Point defects in crystals that contain tellurium with their calculated maximum shift of a host atom, outward shift of the neighbours and gap between filled and empty levels

The maximum shift of a host atom, outward shift of the neighbours and gap between filled and empty levels of 6 point defects in crystals that contain tellurium are collected here. Each value is the result of a calculation with r2SCAN in the unnamed code.

```
crystal     crystal structure                                             defect  max. shift of a host atom (Å)  mean outward shift of neighbours (Å)  gap between filled and empty levels (eV)
Sn4TeS7                     –  Sn vacancy (next to 6 S), sheet, cell of 35 atoms                            0.8                                −0.249                                     1.033
Pb2TeO5                  C2/m  Te-on-Pb antisite (site 2 of 2), cell of 32 atoms                            1.1                                −0.136                                     1.939
ZnBeTeSe                 Pmm2                       Te vacancy, cell of 31 atoms                            0.8                                −0.119                                     2.053
Pb2TeSe                  C2/m  Se-on-Pb antisite (site 1 of 2), cell of 36 atoms                            0.4                                −0.003                                     0.000
Ge3SnTe3Se                 Pm         Ge vacancy (site 2 of 3), cell of 31 atoms                            0.5                                 0.052                                     0.000
SnPb4TeSe4                 Cm         Pb vacancy (site 4 of 4), cell of 29 atoms                            0.3                                 0.138                                     0.000
```

The maximum shift of a host atom ranges from 0.3 Å for the Pb vacancy in SnPb4TeSe4 to 1.1 Å for the Te-on-Pb antisite in Pb2TeO5. As a rule here, the outward shift of the neighbours is smaller in crystals whose maximum shift of a host atom is larger. The Te-on-Pb antisite in Pb2TeO5 and the Sn vacancy in Sn4TeS7 go against this. Although the Te-on-Pb antisite in Pb2TeO5 has the larger maximum shift of a host atom of the two (1.1 Å and 0.8 Å), its outward shift of the neighbours of −0.136 Å is larger than the −0.249 Å of the Sn vacancy in Sn4TeS7.